The table below gives band gaps for 11 crystals of space group P2_1/c, calculated with PBE+D3(BJ) using GPAW 26.7.0. The crystal structures were relaxed beforehand with a different method, PBEsol. The column with the mean atomic mass was not calculated. It is simply worked out from the chemical formula.

| crystal | band gap (eV) | mean atomic mass (u) |
|---|---|---|
| Ag2Te | 0.00 | 114 |
| SrGa2As2 | 1.01 | 75 |
| CaGa2As2 | 0.96 | 66 |
| Ag3O4 | 0.00 | 55 |
| LiCdN | 0.00 | 44 |
| GeSnO4 | 1.01 | 43 |
| Zn3P2O8 | 3.71 | 30 |
| SiGeO4 | 2.80 | 27 |
| Zn3N2O8 | 3.08 | 27 |
| LiBO2 | 5.71 | 12 |
| LiBeN | 2.68 | 10 |

The 6 crystals that contain oxygen have a mean band gap of 2.72 eV. The others have a mean of 0.93 eV. Across the table, a higher mean atomic mass tends to go with a smaller band gap. SrGa2As2 and LiCdN are an example where the tendency fails: the mean atomic mass of SrGa2As2 is higher (75 u against 44 u), and still its band gap, 1.01 eV, is larger than the 0.00 eV found for LiCdN. Likewise, the mean atomic mass of Zn3P2O8 (30 u) is higher than the mean atomic mass of LiBeN (10 u), whereas the band gap of Zn3P2O8 (3.71 eV) is larger than that of LiBeN (2.68 eV).